# On the Poisson's ratio, mean nearest-neighbour distance and elastic constant C13 of crystals of space group P4/mmm that contain copper

This table holds calculated Poisson's ratio, mean nearest-neighbour distance and elastic constant C13 for 8 crystals of space group P4/mmm that contain copper, obtained with MACE-MPA-0 in MACE 0.3.16.

| crystal | Poisson's ratio | mean nearest-neighbour distance (Å) | C13 (GPa) |
|---|---|---|---|
| GaCuTeSe | 0.292 | 2.7231 | 30.27 |
| ZnCuTe2 | 0.322 | 2.8096 | 33.10 |
| TiCu | 0.367 | 2.7204 | 106.71 |
| NiCu2Ag | 0.335 | 2.6368 | 116.94 |
| BeNiCu2 | 0.315 | 2.4165 | 126.45 |
| Ti2CuRh | 0.416 | 2.6662 | 136.44 |
| Al4Ni5Cu | 0.334 | 2.4766 | 146.64 |
| AlCo6Cu | 0.323 | 2.4971 | 148.99 |

Where the elastic constant C13 was higher, the mean nearest-neighbour distance was usually smaller. One exception was AlCo6Cu: its elastic constant C13 was higher than that of BeNiCu2 (148.99 GPa against 126.45 GPa), yet its mean nearest-neighbour distance was larger (2.4971 Å against 2.4165 Å). ZnCuTe2 had the largest mean nearest-neighbour distance, 2.8096 Å, and BeNiCu2 the smallest, 2.4165 Å.